**Computed data for films with (11-20) faces: band gap, ionisation energy and mean nearest-neighbour distance**

The table lists the calculated band gap, ionisation energy and mean nearest-neighbour distance of 15 films with (11-20) faces, obtained with PBEsol in VASP.

```
crystal             crystal structure                   film  band gap (eV)  ionisation energy (eV)  mean nearest-neighbour distance (Å)
Zn3Cd2Te2S3(11-20)                R3m                  8.2 Å          1.570                    5.42                               2.3911
GaInP2(11-20)                     R3m                  7.9 Å          0.954                    5.06                               2.3160
Al2GaP3(11-20)                   P3m1                  9.7 Å          0.881                    5.58                               2.3399
AlCuTe2(11-20)                   P3m1                  6.4 Å          0.229                    5.15                               2.5646
MgO(11-20)                   wurtzite                 13.2 Å          3.147                    5.70                               1.9480
MgZn2CdS4(11-20)                  R3m                  5.9 Å          2.441                    6.04                               2.3142
Cd2SeS(11-20)                    P3m1                  4.2 Å          2.266                    6.02                               2.4821
GeSnTeSe(11-20)                   R3m                  6.3 Å          0.332                    4.56                               2.6392
BaSrO2(11-20)                   P-6m2                  9.1 Å          1.022                    2.17                               2.4687
In2BAs3(11-20)                   P3m1                  6.0 Å          0.337                    4.60                               2.3039
Ga4InSbAs4(11-20)                 R3m                  6.2 Å          0.150                    4.90                               2.4854
LiInS2(11-20)                       –  8 Å, S at the surface          2.482                    6.40                               2.4470
GaInAs2(11-20)                   P3m1                  4.1 Å          1.680                    5.43                               2.4492
Cd2PI(11-20)                     P3m1                 10.9 Å          0.978                    5.01                               2.5673
InBSb2(11-20)                    P3m1                  4.0 Å          0.638                    4.95                               2.3487
```

Of all entries, LiInS2(11-20) has the highest ionisation energy and BaSrO2(11-20) the lowest ionisation energy, with 6.40 eV and 2.17 eV. The crystals with a larger band gap mostly also have a higher ionisation energy. Compared with AlCuTe2(11-20), BaSrO2(11-20) has the larger band gap (1.022 eV against 0.229 eV), yet its ionisation energy is lower, at 2.17 eV against 5.15 eV.